For 15 crystals that contain gadolinium, the table gives the net spin moments per atom. These values come from calculations with r2SCAN, carried out in VASP 6.6.1. For the structures themselves we relied on a previous relaxation with PBEsol. The mean atomic mass in the table is taken from the formula rather than from the calculations.

| crystal | structure | net moment per atom (μB) | mean atomic mass (u) |
|---|---|---|---|
| GdO | zinc blende | 0.00 | 87 |
| GdS | rock salt | 0.00 | 95 |
| GdNi2 | cubic Laves | 0.00 | 92 |
| Gd2SeS | R-3m | 0.00 | 106 |
| YbGdAl2O6 | P-3m1 | 0.70 | 48 |
| LaGdRu4Si4 | Cmmm | 0.72 | 81 |
| LaGdRu6Sn4 | P6/mmm | 0.83 | 115 |
| Gd2MoSiO8 | I-4 | 1.17 | 47 |
| GdCoAgB2 | I-4m2 | 1.70 | 69 |
| GdYN2 | P-6m2 | 1.75 | 69 |
| GdPd3 | Cu3Au type | 1.81 | 119 |
| GdRh2 | cubic Laves | 2.35 | 121 |
| Gd2TeO2 | I4/mmm | 2.80 | 95 |
| GdN | zinc blende | 3.50 | 86 |
| GdN | WC type | 3.50 | 86 |

The 3 crystals that contain nitrogen have a mean net spin moment per atom of 2.92 μB, the others one of 1.01 μB. Between the net spin moment per atom and the mean atomic mass there is no clear relation in this table.